## Computed elastic constant C12, density, minimum optical phonon frequency and elastic constant C44, crystals of three elements

For 8 crystals of three elements, the table gives the elastic constant C12, density, minimum optical phonon frequency and elastic constant C44 as calculated with PET-OMat-S+D3(BJ) in UPET 0.3.1.

| crystal | structure | C12 (GPa) | density (g/cm³) | min. optical phonon at Γ (cm⁻¹) | C44 (GPa) |
|---|---|---|---|---|---|
| Al4GaP5 | R3m | 55.2 | 2.728 | 64 | 43 |
| Ga2TeSe | P-3m1 | 21.4 | 5.268 | 19 | 9 |
| ZrSn3Se8 | P-3m1 | 38.3 | 5.849 | 42 | 9 |
| NbGaO4 | I-4m2 | 134.6 | 4.993 | 125 | 27 |
| Al3Ga5Te8 | P3m1 | 16.6 | 5.013 | 11 | 10 |
| ZnHgI4 | P-4m2 | 3.2 | 5.664 | 19 | 8 |
| Zn5Te3Se2 | I-4m2 | 23.9 | 5.556 | 41 | 32 |
| NbGaC2 | P6_3mc | 138.6 | 5.736 | 67 | 35 |

Crystals with a higher elastic constant C44 mostly have a higher elastic constant C12 as well. The tendency does not hold for Al3Ga5Te8 and ZrSn3Se8. With 10 GPa against 9 GPa, Al3Ga5Te8 has the higher elastic constant C44, yet its elastic constant C12 (16.6 GPa) is lower than that of ZrSn3Se8 (38.3 GPa). The table places Al4GaP5 at one end of the elastic constant C44 range, with 43 GPa, and ZnHgI4 at the other, with 8 GPa.